The table lists the volume per atom and density of states near the Fermi level of 6 crystals of three elements, calculated with HSE06 in the unnamed plane-wave code. Of the listed quantities, the mean atomic mass is the one that does not depend on the calculations, since the formula determines it.

| crystal | structure | mean atomic mass (u) | volume per atom (Å³) | DOS within 0.2 eV of the Fermi level (states/eV per atom) |
|---|---|---|---|---|
| HfAlNi2 | Heusler | 81 | 13.870 | 0.54 |
| SrNi2Ge2 | I4/mmm | 70 | 17.928 | 0.43 |
| TiAlAg2 | P4/mmm | 73 | 16.811 | 0.39 |
| ZrCo2Si2 | I4/mmm | 53 | 13.111 | 0.29 |
| TiCu4Pt | F-43m | 83 | 12.830 | 0.25 |
| CoPtSi2 | Pmc2_1 | 78 | 13.004 | 0.11 |

The largest volume per atom belongs to SrNi2Ge2, at 17.928 Å³. The smallest volume per atom belongs to TiCu4Pt, at 12.830 Å³. As a tendency, a higher density of states near the Fermi level goes with a larger volume per atom. A few crystals may depart from it. Compare HfAlNi2 with SrNi2Ge2: the density of states near the Fermi level is higher for HfAlNi2 (0.54 states/eV per atom) than for SrNi2Ge2 (0.43 states/eV per atom), while the volume per atom of HfAlNi2 (13.870 Å³) is smaller than that of SrNi2Ge2 (17.928 Å³). This is an exception to the tendency.